This section collects the magnetocrystalline anisotropy per volume and density of 11 crystals of three elements. Every value was obtained from PBEsol calculations carried out in GPAW.

| crystal | magnetic anisotropy per volume, positive for an easy axis (MJ/m³) | density (g/cm³) |
|---|---|---|
| Co2NiPt (P4/mmm) | 4.4 | 13.10 |
| Fe2CoGe (F-43m) | 0.0 | 8.96 |
| KMnSb (P4/nmm) | 0.9 | 4.37 |
| Co2PdPt (Pmmm) | 5.3 | 13.52 |
| CsMnSb (P4/nmm) | 0.8 | 5.42 |
| CrCoGe (P6_3/mmc) | -0.1 | 8.54 |
| Ga2Fe4Co (R-3m) | 0.8 | 8.63 |
| Co2NiIr (P4/mmm) | -2.0 | 13.33 |
| Fe6SiGe2 (P-62m) | -0.4 | 7.90 |
| TaNbFe6 (P4/mmm) | -0.2 | 10.51 |
| CrNiGe (P6_3/mmc) | 0.1 | 8.41 |

No clear relation between the magnetocrystalline anisotropy per volume and the density is apparent in this table. Of the crystals listed, Co2PdPt has the highest magnetocrystalline anisotropy per volume (5.3 MJ/m³), while the lowest magnetocrystalline anisotropy per volume belongs to Co2NiIr (-2.0 MJ/m³).